# Minimum direct gap and mean nearest-neighbour distance of films with (100) faces

The table lists the minimum direct gap and mean nearest-neighbour distance of 15 films with (100) faces, all calculated with r2SCAN in VASP.

| crystal | crystal structure | film | minimum direct gap (eV) | mean nearest-neighbour distance (Å) |
|---|---|---|---|---|
| Al3Ga2Sb5(100) | Imm2 | 6.5 Å | 0.452 | 2.66 |
| Cs2PdI6(100) | I4/mmm | 17.7 Å | 0.679 | 2.98 |
| Al5AsP4(100) | Imm2 | 5.8 Å | 0.809 | 2.34 |
| InTlTe2(100) | I4/mcm | 12.6 Å | 1.213 | 3.01 |
| Hg5TeSe4(100) | I-4m2 | 4.4 Å | 1.228 | 2.62 |
| In2O3(100) | C2/m | 5.8 Å | 1.244 | 2.09 |
| Zn5TeS4(100) | I-4m2 | 7.8 Å | 1.884 | 2.32 |
| AlIn2As3(100) | I-4m2 | 4.2 Å | 1.936 | 2.50 |
| GeO2(100) | Pbcn | 8.6 Å | 2.594 | 1.83 |
| ZrSO(100) | P4/nmm | 3.6 Å | 2.615 | 2.26 |
| SiGeO4(100) | Cmmm | 12.1 Å | 3.617 | 1.77 |
| Sr2TiSnO6(100) | I4/m | 5.6 Å | 3.678 | 2.01 |
| ZrO2(100) | P4_2/nmc | 7.2 Å | 4.015 | 2.02 |
| TaAlO4(100) | C2/m | 11.6 Å | 4.442 | 1.86 |
| SiO2(100) | rutile | 12.6 Å | 5.567 | 1.74 |

The minimum direct gap spans from 0.452 eV for Al3Ga2Sb5(100) to 5.567 eV for SiO2(100). As the minimum direct gap grows, the mean nearest-neighbour distance tends to fall, though not in every case. Compare ZrO2(100) and GeO2(100): the minimum direct gap is 4.015 eV for ZrO2(100) and 2.594 eV for GeO2(100), while the mean nearest-neighbour distance is 2.02 Å and 1.83 Å. Against the tendency, the mean nearest-neighbour distance of ZrO2(100) is larger. The mean minimum direct gap is 3.471 eV for the 8 crystals that contain oxygen and 1.172 eV for the remaining ones.